### A survey of electronic permittivity and maximum zone-centre phonon frequency without LO shift in crystals that contain niobium

Calculations with PBE in VASP supplied the electronic permittivity and maximum zone-centre phonon frequency without LO shift for the 13 crystals that contain niobium listed here.

| crystal | structure | electronic relative permittivity | max. phonon at Γ, no LO shift (cm⁻¹) |
|---|---|---|---|
| NbTl3Se4 | I-43m | 7.71 | 303.46 |
| Mg4NbAlO8 | I-4 | 3.12 | 814.92 |
| Li2NbAsO6 | R3 | 4.36 | 724.75 |
| NbNO | I4_1md | 8.81 | 765.97 |
| Na2TaNbO6 | Fm-3m | 5.68 | 928.42 |
| Cs2TaNbO6 | Pmm2 | 3.99 | 846.78 |
| ScNbO4 | P-4m2 | 6.79 | 635.89 |
| Li2TaNbO6 | P4/m | 5.87 | 856.94 |
| Na2TaNbO6 | P4mm | 5.19 | 871.31 |
| NaNbO3 | R3m | 5.13 | 617.14 |
| KNbO3 | R3m | 5.12 | 585.97 |
| NbBiO4 | P2/c | 6.81 | 717.69 |
| Li2TaNbO6 | R-3 | 5.87 | 867.46 |

- No consistent connection between maximum zone-centre phonon frequency without LO shift and electronic permittivity can be read from these values.
- Among these crystals, Na2TaNbO6 (Fm-3m) has the highest maximum zone-centre phonon frequency without LO shift, at 928.42 cm⁻¹, and NbTl3Se4 the lowest, at 303.46 cm⁻¹.
- Li2NbAsO6 and NbBiO4 have nearly the same maximum zone-centre phonon frequency without LO shift, 724.75 cm⁻¹ and 717.69 cm⁻¹, but clearly different electronic permittivities: 4.36 and 6.81.